## Density and Poisson's ratio in a set of crystals of three elements

Here we have calculated the density and Poisson's ratio for 17 crystals of three elements, using LDA as the method and SIESTA as the program, and collected the results in a table. The mean atomic mass is listed only for comparison, since it can be found from the formula without any calculation.

| crystal | density (g/cm³) | mean atomic mass (u) | Poisson's ratio |
|---|---|---|---|
| LiCdN (half-Heusler) | 6.119 | 44 | 0.358 |
| Pb2TeSe (R-3m) | 8.448 | 155 | 0.263 |
| BaMg2Bi2 (P-3m1) | 6.158 | 121 | 0.243 |
| ZrTiSe4 (P-3m1) | 5.726 | 76 | 0.224 |
| ZrCoP (half-Heusler) | 6.815 | 60 | 0.289 |
| NaAlGe (half-Heusler) | 3.348 | 41 | 0.212 |
| Y2PN (P4/mmm) | 5.162 | 56 | 0.208 |
| PtSeS (P2_1/m) | 9.262 | 102 | 0.247 |
| Cu2BrCl (P-4m2) | 5.127 | 61 | 0.426 |
| PtSnS4 (P2/m) | 6.407 | 74 | 0.234 |
| Mg8Si3Ge (Pm-3m) | 2.325 | 29 | 0.178 |
| Li2CuPb (F-43m) | 7.587 | 71 | 0.265 |
| Ta2VN3 (R32) | 12.900 | 76 | 0.221 |
| Al2CuRh (Heusler) | 7.136 | 55 | 0.349 |
| Tl4SnS4 (P-43m) | 7.141 | 118 | 0.420 |
| ZnCdO2 (P3m1) | 6.510 | 52 | 0.417 |
| LiBiO3 (R3c) | 7.662 | 53 | 0.226 |

Knowing the Poisson's ratio of a crystal in this table does not tell us much about its density, since the two show no clear relation here. Among the crystals listed, 3 contain copper. Their Poisson's ratio averages 0.347, compared with 0.267 for the others. Of all the crystals listed, Cu2BrCl has the highest Poisson's ratio (0.426) and Mg8Si3Ge the lowest (0.178). ZrTiSe4 and Ta2VN3 are close in Poisson's ratio, at 0.224 and 0.221, but they differ clearly in density, which is 5.726 g/cm³ for ZrTiSe4 and 12.900 g/cm³ for Ta2VN3.